Calculated volume per atom and minimum direct gap of crystals of four elements

Listed below are 9 crystals of four elements with their volume per atom and minimum direct gap, calculated in VASP 6.6.1 at the r2SCAN level.

| crystal | structure | volume per atom (Å³) | minimum direct gap (eV) |
|---|---|---|---|
| ZrAlAgTe4 | I-4 | 34.95 | 1.518 |
| SrCaCd4Sb4 | C2/m | 29.94 | 0.458 |
| Cd4Hg2Se5S | P3m1 | 28.60 | 0.262 |
| Al8Sb4As3P | C2 | 25.63 | 1.526 |
| Zn5TeSe2S2 | I-4m2 | 22.48 | 1.671 |
| Zn2BeTeS2 | Imm2 | 20.51 | 1.944 |
| TaAlAgIr | F-43m | 15.86 | 1.091 |
| Na2CdSe2O6 | R-3m | 14.63 | 4.438 |
| Sc2AlInN4 | C2/m | 11.00 | 2.208 |

As a tendency, the crystals with the larger minimum direct gaps have the smaller volumes per atom. Compared with Cd4Hg2Se5S, ZrAlAgTe4 has a larger minimum direct gap (1.518 eV against 0.262 eV) but a volume per atom that is larger (34.95 Å³ against 28.60 Å³). This pair runs against the tendency. Na2CdSe2O6 shows the largest minimum direct gap in the table, 4.438 eV. The smallest minimum direct gap, 0.262 eV, belongs to Cd4Hg2Se5S.